Calculated Young's modulus and lattice parameter c for crystals of space group Cm that contain phosphorus

The unnamed code was used to calculate Young's modulus and lattice parameter c at the r2SCAN level for 10 crystals of space group Cm that contain phosphorus, and the table reports the values obtained.

| crystal | Young's modulus (GPa) | c (Å) |
|---|---|---|
| AlGaIn2P4 | 109.0 | 6.98 |
| Ga4SbAsP2 | 116.7 | 6.95 |
| In4SbAsP2 | 73.5 | 7.49 |
| AlInP2 | 107.3 | 6.97 |
| Al6SbAs4P | 106.7 | 6.65 |
| B4SbAsP2 | 303.6 | 5.86 |
| Al4SbAsP2 | 110.4 | 6.98 |
| CuAgSi4P6 | 135.5 | 6.55 |
| Sc2AlBP4 | 64.8 | 7.49 |
| Al3In3SbAs4P | 88.5 | 6.90 |

Young's modulus ranges from 64.8 GPa for Sc2AlBP4 to 303.6 GPa for B4SbAsP2. A higher Young's modulus is mostly accompanied by a smaller lattice parameter c. Al4SbAsP2 and Al3In3SbAs4P deviate from this tendency. Al4SbAsP2 has the higher Young's modulus of the two (110.4 GPa against 88.5 GPa), yet its lattice parameter c is larger than that of Al3In3SbAs4P (6.98 Å against 6.90 Å). The comparison of AlGaIn2P4 with Al6SbAs4P gives a further deviation. Although the Young's modulus of AlGaIn2P4 is higher (109.0 GPa against 106.7 GPa), the lattice parameter c of AlGaIn2P4 is larger (6.98 Å against 6.65 Å). Averaged over the 6 crystals that contain aluminium, the Young's modulus is 97.8 GPa. Averaged over the rest, it is 157.3 GPa. In the series B4SbAsP2 303.6 GPa, Al4SbAsP2 110.4 GPa, Ga4SbAsP2 116.7 GPa, In4SbAsP2 73.5 GPa, one element is replaced by the next one down its group at each step. The Young's modulus does not change monotonically along it.